## Minimum direct gaps of crystals of four elements

Using VASP 6.6.1 with MS2, I calculated the minimum direct gaps of 8 crystals of four elements, as listed below. The structures were not relaxed in these runs, as that had already been done with rev-vdW-DF2. The mean atomic mass was derived from the formula rather than from the runs.

\begin{tabular}{lrrr}
\hline
crystal & structure & minimum direct gap (eV) & mean atomic mass (u) \\
\hline
MgPbSeS & P-6m2 & 1.81 & 86 \\
WMoSeS3 & P3m1 & 1.65 & 76 \\
WSiSnO6 & R3 & 1.63 & 47 \\
WMoTe3S & Pmc2\_1 & 0.86 & 116 \\
W2Mo2Te5Se3 & P3m1 & 0.80 & 120 \\
WMoTe3Se & P3m1 & 0.70 & 124 \\
Ge4SnTe4S & R3m & 0.61 & 95 \\
SnBiSbTe4 & R3m & 0.26 & 137 \\
\hline
\end{tabular}

Of all the crystals in the table, MgPbSeS came out with the largest minimum direct gap, 1.81 eV, while SnBiSbTe4 came out with the smallest minimum direct gap, 0.26 eV. The minimum direct gap and the mean atomic mass tended to move in opposite directions: where the minimum direct gap was larger, the mean atomic mass was mostly lower. One exception was MgPbSeS: its minimum direct gap was larger than that of WSiSnO6 (1.81 eV against 1.63 eV), yet its mean atomic mass was higher (86 u against 47 u). I found a further exception in W2Mo2Te5Se3 compared with Ge4SnTe4S. The minimum direct gap of W2Mo2Te5Se3 was larger (0.80 eV vs. 0.61 eV), but the mean atomic mass of W2Mo2Te5Se3 was higher (120 u vs. 95 u). The 5 crystals that contain tellurium had a mean minimum direct gap of 0.65 eV, against 1.70 eV for the rest.

Whether all of these crystals can be made was not something the calculations could show, and a few exist only on paper.